### Data on crystals that contain hydrogen: band gaps

Calculations with PBEsol in VASP 6.6.1 gave the band gaps listed here for 7 crystals that contain hydrogen. The mean atomic mass is taken from the formula rather than from the calculations.

```
crystal	band gap (eV)	mean atomic mass (u)
FeHSe2 (P2_1/m)	0.000	54
VH (rock salt)	0.000	26
CaH2 (P6_3/mmc)	0.432	14
MgHF (P4/nmm)	1.175	15
LiH (P6_3/mmc)	1.509	4
SrCaH4 (Pmn2_1)	2.703	22
MgBe2H6 (C222)	4.731	5
```

Across the table, the mean atomic mass tends to be lower in crystals whose band gap is larger. SrCaH4 departs from this pattern relative to CaH2. Its band gap is larger, 2.703 eV against 0.432 eV, while its mean atomic mass is higher, 22 u against 14 u.